This exercise uses calculated data for 10 crystals that contain germanium. The table gives formation energy and mean nearest-neighbour distance, obtained with PET-OMAD-S in UPET.

```
crystal,structure,formation energy (eV/atom),mean nearest-neighbour distance (Å)
Si4GeC,C222_1,0.08,2.08
Si8Ge3C,Cm,0.25,2.22
SiGe8C,Imm2,0.24,2.32
Si3Ge2,C2/m,0.01,2.37
Si4GeSn,P-1,0.06,2.39
Si3Ge5,Pm,0.01,2.40
PdPt3SiGe3,I4mm,-0.48,2.50
TiPtSiGe,Pm,-0.58,2.53
Ca5Ge3H,I4/mcm,-0.68,2.54
La3In4Ge,I4/mcm,-0.58,3.02
```

There is a general trend between the mean nearest-neighbour distance and the formation energy. It is not strict, but a larger mean nearest-neighbour distance mostly means a lower formation energy. Si8Ge3C and Si4GeC run against this tendency. Although Si8Ge3C has the larger mean nearest-neighbour distance (2.22 Å, compared with 2.08 Å for Si4GeC), its formation energy of 0.25 eV/atom is higher than the 0.08 eV/atom of Si4GeC. The mean formation energy depends on the group. It is 0.19 eV/atom for the 3 crystals that contain carbon. It is -0.32 eV/atom for those that do not.